**Calculated density and volume per atom of crystals of space group P2/c**

The following table summarises calculated density and volume per atom for 14 crystals of space group P2/c, obtained with SevenNet-0 in SevenNet.

| crystal | density (g/cm³) | volume per atom (Å³) |
|---|---|---|
| TaAlO4 | 7.3 | 10.3 |
| NiWO4 | 7.6 | 11.2 |
| ZnWO4 | 7.5 | 11.6 |
| VInO4 | 5.5 | 11.6 |
| ScNbO4 | 4.6 | 12.1 |
| TaInO4 | 7.9 | 12.5 |
| LuTaO4 | 9.2 | 12.6 |
| NbInO4 | 6.0 | 12.6 |
| YTaO4 | 7.3 | 12.7 |
| Ti4CN | 4.6 | 13.0 |
| TaVBi2O8 | 7.0 | 15.5 |
| ZrNbSi4 | 5.2 | 15.7 |
| LaScAg2O4 | 5.7 | 16.9 |
| CaCuAuSn2 | 7.6 | 23.4 |

Neither a rising nor a falling tendency of the density with the volume per atom can be made out in these data. Expressed in g/cm³, the density is 1.6605 times the ratio of the mean atomic mass, in u, to the volume per atom, in Å³.